### Ionisation energy, mean nearest-neighbour distance and band gap of films that contain nitrogen

Let's start with the table. It has 7 films that contain nitrogen, and the ionisation energy, mean nearest-neighbour distance and band gap for each come from calculations with PBEsol in Quantum ESPRESSO.

| crystal | crystal structure | film | ionisation energy (eV) | mean nearest-neighbour distance (Å) | band gap (eV) |
|---|---|---|---|---|---|
| ScGaN2(100) | Pmn2_1 | 8.3 Å | 4.5 | 1.939 | 2.293 |
| Li2CN2(100) | I4/mmm | 3.7 Å | 5.0 | 1.529 | 3.616 |
| Sc3AlN4(010) | P2_1/m | 4.6 Å | 3.6 | 1.966 | 1.158 |
| ZnSiN2(11-20) | P3m1 | 7.6 Å | 5.2 | 1.764 | 1.117 |
| LiSiNO(100) | Pca2_1 | 5.2 Å | 5.9 | 1.683 | 3.498 |
| YScN2(110) | P4/mmm | 4.7 Å | 2.8 | 2.174 | 0.282 |
| SrSiN2(010) | P2_1/c | 7.3 Å | 3.6 | 1.889 | 1.868 |

There's a tendency here in the other direction. Where the band gap is larger, the mean nearest-neighbour distance is usually smaller. Not every crystal fits, though. ScGaN2(100) has a band gap of 2.293 eV against 1.117 eV for ZnSiN2(11-20), but its mean nearest-neighbour distance, at 1.939 Å, is larger than the 1.764 Å of ZnSiN2(11-20). The band gap spans from 0.282 eV for YScN2(110) up to 3.616 eV for Li2CN2(100). For the band gap, the 3 crystals that contain scandium give a mean of 1.244 eV, and all the others a mean of 2.525 eV.